Here are 9 point defects in crystals that contain mercury with their maximum gap near the Fermi level and defect formation energy, all calculated with r2SCAN in VASP.

| crystal | crystal structure | defect | max. gap near the Fermi level (eV) | defect formation energy (eV) |
|---|---|---|---|---|
| Cd4Hg2Se3S3 | Cm | Cd vacancy (site 4 of 4), cell of 23 atoms | 0.79 | 3.89 |
| HgCdTe2 | P3m1 | Cd vacancy, cell of 35 atoms | 0.31 | 2.51 |
| ZnCd3HgSe5 | Cm | Cd vacancy (site 2 of 4), cell of 39 atoms | 0.85 | 3.41 |
| Cd5HgS6 | P3m1 | Cd vacancy (site 3 of 5), cell of 35 atoms | 1.14 | 4.41 |
| Cd3Hg2S5 | R3m | S-on-Hg antisite (site 1 of 2), cell of 30 atoms | 0.75 | 2.26 |
| GaCuHg2Se4 | I-42m | Se vacancy, cell of 31 atoms | 0.49 | 1.99 |
| Zn2HgSeS2 | P3m1 | Zn-on-Hg antisite (next to 1 S and 3 Se), cell of 36 atoms | 0.55 | -1.62 |
| Zn3Hg3Te2Se3S | P31m | Hg interstitial, cell of 37 atoms | 0.28 | 1.84 |
| CdHg2Se3 | P3m1 | Hg-on-Se antisite (next to 4 Hg), cell of 24 atoms | 0.36 | 1.78 |

I see a tendency for the maximum gap near the Fermi level to be larger in crystals whose defect formation energy is higher. The Cd vacancy in HgCdTe2 and the Zn-on-Hg antisite in Zn2HgSeS2 go against this: the Cd vacancy in HgCdTe2 has the higher defect formation energy (2.51 eV against -1.62 eV), yet its maximum gap near the Fermi level is smaller, 0.31 eV against 0.55 eV. Of the crystals in the table, 6 contain cadmium. Their mean maximum gap near the Fermi level is 0.70 eV, against 0.44 eV for the others. The Hg interstitial in Zn3Hg3Te2Se3S has the smallest maximum gap near the Fermi level, 0.28 eV, and the Cd vacancy in Cd5HgS6 the largest, 1.14 eV.